Calculated density, density of states near the Fermi level and volume per atom of crystals that contain carbon

Listed here are 17 crystals that contain carbon together with their density, density of states near the Fermi level and volume per atom. The calculations used r2SCAN+rVV10 as implemented in VASP 6.6.1. Unlike the other columns, the mean atomic mass needs no calculation beyond the formula.

```
crystal,density (g/cm³),DOS within 0.2 eV of the Fermi level (states/eV per atom),volume per atom (Å³),mean atomic mass (u)
SiC (P3m1),3.0,0.241,10.976,20.0
SiSnC2 (Pmm2),4.7,0.303,15.148,42.7
Si2Ge2SnC (P3m1),5.0,0.234,18.239,55.4
SiSn2C (R3m),5.8,0.411,19.878,69.4
ZrTiC2 (R-3m),5.8,0.134,11.589,40.8
V2Ge2SnC (P3m1),6.2,0.671,16.886,63.0
TiNbC2 (P4/mmm),6.3,0.308,10.807,41.2
Sn2C3 (R3m),6.4,0.155,14.145,54.7
In4GeC2 (R3m),6.4,0.231,20.473,79.4
GeC (rock salt),6.9,0.383,10.205,42.3
HfTiC2 (P3m1),7.7,0.086,13.450,62.6
HfSiSnC (R3m),8.2,0.514,17.177,84.3
CrRuCN (P6_3mc),8.2,0.666,9.111,44.8
GePb3C4 (Pmm2),9.1,0.312,16.858,92.8
BeAu2SiC2 (P-6m2),9.4,0.349,13.406,75.8
Hf2TiC2N (P3m1),10.7,0.195,11.414,73.8
Ta2WCN2 (Amm2),14.3,0.124,11.360,97.6
```

Density of states near the Fermi level ranges from 0.086 states/eV per atom for HfTiC2 up to 0.671 states/eV per atom for V2Ge2SnC. Across these crystals, knowing the density of states near the Fermi level says little about the volume per atom.